## Data brief: mean nearest-neighbour distance, electron affinity and ionisation energy of films that contain barium

Each row is one of 17 films that contain barium. The columns give mean nearest-neighbour distance, electron affinity and ionisation energy. Every value was calculated with PBEsol, using the unnamed code.

\begin{tabular}{lrrrrr}
\hline
crystal & crystal structure & film & mean nearest-neighbour distance (Å) & electron affinity (eV) & ionisation energy (eV) \\
\hline
BaMg2As2(11-20) & P-3m1 & 6.7 Å & 2.754 & 3.238 & 3.9 \\
BaTiS4(001) & C2/c & 5.6 Å & 2.299 & 3.647 & 5.1 \\
BaNiF6(11-20) & – & 11 Å, F at the surface & 1.902 & 7.237 & 8.3 \\
Ba4P2O(110) & Cmce & 9.7 Å & 2.751 & 1.528 & 2.5 \\
Ba2Ag2BiP(11-20) & P-6m2 & 9.4 Å & 2.806 & 3.075 & 3.6 \\
Ba2MgAs2(100) & Cmc2\_1 & 9.1 Å & 2.834 & 2.723 & 3.3 \\
Ba2ZrO4(100) & I4/mmm & 8.3 Å & 2.209 & 0.997 & 3.9 \\
Ba2HfSe4(100) & I4/mmm & 7.7 Å & 2.751 & 3.472 & 4.3 \\
Ba6Sn3Pb3S4O14(100) & – & 9 Å, S at the surface & 2.235 & 6.385 & 6.5 \\
BaAgBi(11-20) & P6\_3/mmc & 9.8 Å & 2.990 & 3.203 & 3.5 \\
BaFe2Se3(001) & Pnma & 4.5 Å & 2.473 & 4.552 & 4.8 \\
BaO(001) & rock salt & 5.5 Å & 2.440 & 1.045 & 3.0 \\
BaHfAs2(11-20) & R-3m & 4.0 Å & 2.742 & 2.978 & 3.9 \\
Ba3IrO6(010) & C2/m & 6.0 Å & 2.108 & 3.066 & 3.3 \\
BaCd2As2(10-11) & P-3m1 & 6.9 Å & 2.721 & 3.628 & 4.2 \\
BaSrBiCl(110) & P4/mmm & 6.6 Å & 3.205 & 2.716 & 3.3 \\
BaSrZn2S2O2(010) & Amm2 & 7.7 Å & 2.184 & 2.675 & 4.7 \\
\hline
\end{tabular}

At the top of the electron affinity range is BaNiF6(11-20), with 7.237 eV. At the bottom is Ba2ZrO4(100), with 0.997 eV. Sorting by ionisation energy roughly sorts by electron affinity too. The crystals with a higher ionisation energy mostly show a larger electron affinity. BaSrZn2S2O2(010) and BaAgBi(11-20) form an exception. BaSrZn2S2O2(010) has a higher ionisation energy (4.7 eV against 3.5 eV). Its electron affinity is smaller all the same (2.675 eV against 3.203 eV).